### Calculated longitudinal speed of sound and bulk modulus for crystals of space group P-3m1

For 16 crystals of space group P-3m1, the table gives the longitudinal speed of sound and bulk modulus as calculated with SevenNet-l3i5 in SevenNet 0.13.0.

```
crystal	longitudinal speed of sound (km/s)	bulk modulus (GPa)
In2NiPdSn4	3.062	54.74
SrCa2Sb2	3.591	33.04
Ba8S7O	3.894	42.71
ZrTi2Pb3O9	5.104	111.72
BaSr2O3	5.168	78.03
HfTaC2	5.990	266.08
Al2Ni9Ge	6.093	196.74
Ba3Zr2HfO9	6.405	151.61
NaLiTi4O6	6.417	126.36
Ba3HfTi2O9	6.536	158.86
Zr2MoN3	6.971	278.85
TiV2MoN4	7.126	242.10
HfNb2C3	7.239	271.23
Na3TaSb2O9	7.442	171.27
W2MoO9	7.855	212.68
HfAl4C4	7.992	175.23
```

A higher bulk modulus tends to go with a higher longitudinal speed of sound. HfTaC2 and Na3TaSb2O9 are an exception. With 266.08 GPa against 171.27 GPa, HfTaC2 has the higher bulk modulus, yet its longitudinal speed of sound of 5.990 km/s is lower than the 7.442 km/s of Na3TaSb2O9.

The bulk modulus averages 244.54 GPa among the 3 crystals that contain molybdenum and 141.36 GPa among the rest. Of all entries, Zr2MoN3 has the highest bulk modulus (278.85 GPa) and SrCa2Sb2 the lowest bulk modulus (33.04 GPa).